Calculated density and mean nearest-neighbour distance of crystals that contain vanadium

For 17 crystals that contain vanadium we collect here the density and mean nearest-neighbour distance, obtained from calculations with GFN1-xTB in tblite 0.8.0. It should be kept in mind that the mean atomic mass follows from the formula alone and is not a computed result.

| crystal | density (g/cm³) | mean atomic mass (u) | mean nearest-neighbour distance (Å) |
|---|---|---|---|
| VW3Se2S6 (Imm2) | 7.80 | 79.4 | 2.4019 |
| VW3S8 (Pmm2) | 7.20 | 71.6 | 2.3838 |
| V3WC4 (P-3m1) | 8.68 | 48.1 | 2.0882 |
| VC (NiAs type) | 5.86 | 31.5 | 2.0749 |
| V3WC4 (Pm-3m) | 9.02 | 48.1 | 2.0687 |
| VC (rock salt) | 5.97 | 31.5 | 2.0614 |
| Ti4VCrC4 (C2/m) | 5.44 | 34.2 | 2.0334 |
| VN (rock salt) | 6.48 | 32.5 | 2.0269 |
| V6CN5 (P2/m) | 6.40 | 32.3 | 2.0195 |
| V3WN4 (P-3m1) | 9.66 | 49.1 | 2.0184 |
| Ti3V2CN4 (R-3m) | 6.15 | 31.4 | 2.0053 |
| TiVCN (P4/mmm) | 5.90 | 31.2 | 1.9886 |
| Ti2VCN2 (C2) | 5.93 | 31.1 | 1.9861 |
| V2N (P-31m) | 6.19 | 38.6 | 1.9687 |
| Ti2V2CN (C2/m) | 5.59 | 37.3 | 1.9376 |
| VSi5C6 (P-4m2) | 3.26 | 22.0 | 1.9216 |
| VSi3C4 (P3m1) | 3.42 | 22.9 | 1.9137 |

The mean nearest-neighbour distance is largest for VW3Se2S6 (2.4019 Å) and smallest for VSi3C4 (1.9137 Å). Crystals with a larger mean nearest-neighbour distance mostly show a higher mean atomic mass too, even if a few do not follow this pattern. A counterexample is provided by VC (NiAs type) and V3WN4. With a mean nearest-neighbour distance of 2.0749 Å, VC (NiAs type) lies above V3WN4 at 2.0184 Å, but its mean atomic mass, at 31.5 u, is lower than the 49.1 u found for V3WN4.